Here you will find 15 crystals of four elements, each with its mean nearest-neighbour distance and effective hole mass as calculated in VASP 6.6.1 at the PBEsol level.

```
crystal              mean nearest-neighbour distance (Å)  hole mass (mₑ)
Cd4TeSeS2 (I-4)                                   2.5796           0.205
ZnCd2HgS4 (Pc)                                    2.4232           0.218
ZnCdSeS (R3m)                                     2.4409           0.239
Al5GaSb2P4 (Cm)                                   2.4140           0.282
MgZn5Se3S3 (Pm)                                   2.3682           0.351
YSc3Al2N6 (Pmm2)                                  2.1385           0.385
Mg3CdSeS3 (R3m)                                   2.4754           0.559
YTaNi2Sn2 (R3m)                                   2.5393           0.692
Ag6AsPS8 (Pm)                                     2.2652           0.823
Li2Ta2PbO7 (I4/mmm)                               2.0378           1.047
Li2CuPS4 (I-4)                                    2.1804           1.155
Li2HSCl (Imma)                                    1.9632           1.329
BaCaTiO4 (I4mm)                                   2.1193           1.329
CaZr2PbO6 (R3m)                                   2.0954           1.605
Hf2SnPb3O9 (P4/mmm)                               2.2104           1.706
```

The mean nearest-neighbour distance mostly falls as the effective hole mass rises. Hf2SnPb3O9 does not fit this tendency. Its effective hole mass is larger than that of Li2Ta2PbO7 (1.706 mₑ against 1.047 mₑ), yet its mean nearest-neighbour distance is larger (2.2104 Å against 2.0378 Å).